## Crystals that contain iodine: minimum direct gaps

For 7 crystals that contain iodine, we calculated the minimum direct gaps with LDA in VASP, and the results are collected in the table below. The crystal structures used here had previously been relaxed with PBE+D3(BJ). The mean atomic mass is not a calculated quantity but follows directly from the chemical formula.

```
crystal,minimum direct gap (eV),mean atomic mass (u)
ZnAl2P2I2 (Fmm2),1.252,62.16
As4Se3SI4 (Pm),1.094,89.69
CuI (P3m1),1.424,95.22
LiAuIBr (P3m1),0.503,102.68
AsI3 (P-31m),1.885,113.91
CaPb3I8 (P-3m1),2.610,139.74
BiI3 (R-3),2.256,147.42
```

Across the table, minimum direct gap and mean atomic mass broadly rise together. Exceptions do occur. ZnAl2P2I2 has a larger minimum direct gap than LiAuIBr (1.252 eV against 0.503 eV), yet its mean atomic mass is lower (62.16 u against 102.68 u). Among the crystals listed, the largest minimum direct gap is found for CaPb3I8, at 2.610 eV, while LiAuIBr has the smallest, at 0.503 eV.